Calculated lattice parameter a and formation energy for crystals of space group P3m1

The following lattice parameter a and formation energy of 9 crystals of space group P3m1 were calculated with VASP 6.6.1 at the SOGGA level.

<table>
<tr><th>crystal</th><th>a (Å)</th><th>formation energy (eV/atom)</th></tr>
<tr><td>Ti2Ta2CN</td><td>3.037</td><td>-0.967</td></tr>
<tr><td>Zr2Ta2CN</td><td>3.152</td><td>-0.908</td></tr>
<tr><td>ZnCuO2</td><td>3.177</td><td>-0.878</td></tr>
<tr><td>Al3GaIn2N6</td><td>3.249</td><td>-0.739</td></tr>
<tr><td>AlGa2AsN2</td><td>3.323</td><td>-0.435</td></tr>
<tr><td>Ga2InAsN2</td><td>3.533</td><td>-0.074</td></tr>
<tr><td>Al3GaIn2P6</td><td>3.936</td><td>-0.324</td></tr>
<tr><td>Al3GaIn2As6</td><td>4.085</td><td>-0.239</td></tr>
<tr><td>Al3GaIn2Sb6</td><td>4.408</td><td>-0.011</td></tr>
</table>

The formation energy ranges from -0.967 eV/atom for Ti2Ta2CN to -0.011 eV/atom for Al3GaIn2Sb6. A higher formation energy generally goes with a larger lattice parameter a across these crystals. Compare Ga2InAsN2 with Al3GaIn2P6: the formation energy is -0.074 eV/atom against -0.324 eV/atom, while the lattice parameter a is 3.533 Å against 3.936 Å, so the lattice parameter a of Ga2InAsN2 is smaller despite its higher formation energy. Averaged over the 6 crystals that contain gallium, the formation energy is -0.304 eV/atom, compared with -0.918 eV/atom for the rest.

Whether all of these crystals can be made is beyond what such calculations show. A few exist only as computed structures.